For 9 iodine vacancies, the defect formation energy, maximum shift of a host atom and outward shift of the neighbours come from calculations with PBE in VASP 6.6.1. The table collects them.

```
crystal,crystal structure,defect,defect formation energy (eV),max. shift of a host atom (Å),mean outward shift of neighbours (Å)
CsI,CsCl type,"I vacancy, cell of 31 atoms",0.3,0.03,0.01
La2Ir2I,P6_3/mmc,"I vacancy, cell of 29 atoms",3.5,0.04,-0.02
Li4IN,R-3m,"I vacancy, cell of 23 atoms",3.0,0.09,-0.07
Ca3PI3,Pm-3m,"I vacancy, cell of 27 atoms",3.3,0.12,-0.12
Tl3ICl2,P-6m2,"I vacancy, cell of 23 atoms",2.6,0.20,-0.09
Li2ICl,R-3m,"I vacancy, cell of 27 atoms",3.2,0.40,-0.40
CsMnI3,P6_3/mmc,"I vacancy, cell of 29 atoms",2.3,0.41,0.40
CdHgAsI,R3m,"I vacancy, cell of 27 atoms",2.0,0.47,0.39
CuI,zinc blende,"I vacancy, cell of 31 atoms",2.2,2.39,2.39
```

Crystals with a larger outward shift of the neighbours mostly have a lower defect formation energy. The I vacancy in La2Ir2I and the I vacancy in Tl3ICl2 go against this. The I vacancy in La2Ir2I has a larger outward shift of the neighbours (-0.02 Å against -0.09 Å), yet its defect formation energy is higher (3.5 eV against 2.6 eV).

The I vacancy in CsMnI3 and the I vacancy in CsI form one more exception. The outward shift of the neighbours is larger for the I vacancy in CsMnI3 (0.40 Å) than for the I vacancy in CsI (0.01 Å). The defect formation energy, however, is higher for the I vacancy in CsMnI3. It is 2.3 eV, compared with 0.3 eV for the I vacancy in CsI. Of all crystals in the table, the I vacancy in CuI has the largest outward shift of the neighbours and the I vacancy in Li2ICl the smallest. The defects carry no charge. Their energies refer to the pure elements as the source and sink of atoms.